The table below gives the bulk modulus, Poisson's ratio, formation energy and volume per atom of 6 crystals of space group C2/m, calculated with r2SCAN+rVV10 in the unnamed code.

| crystal | bulk modulus (GPa) | Poisson's ratio | formation energy (eV/atom) | volume per atom (Å³) |
|---|---|---|---|---|
| Ba2SiN2Cl2 | 37 | 0.3479 | −1.658 | 25.83 |
| In2Ag3BiO6 | 121 | 0.4006 | −1.117 | 15.64 |
| SnPb3Se4 | 24 | 0.2746 | −0.439 | 31.04 |
| GePb3Se4 | 24 | 0.2867 | −0.376 | 30.05 |
| Y2Si2O7 | 149 | 0.3193 | −3.557 | 12.94 |
| Ba2LaNbO6 | 133 | 0.3551 | −3.359 | 16.02 |

Crystals with a larger volume per atom tend, on the whole, to have a lower Poisson's ratio. This does not hold for Ba2LaNbO6 and Y2Si2O7. The volume per atom of Ba2LaNbO6 is larger, at 16.02 Å³ against 12.94 Å³, but its Poisson's ratio is higher, at 0.3551 against 0.3193. The Poisson's ratio ranges from 0.2746 for SnPb3Se4 to 0.4006 for In2Ag3BiO6.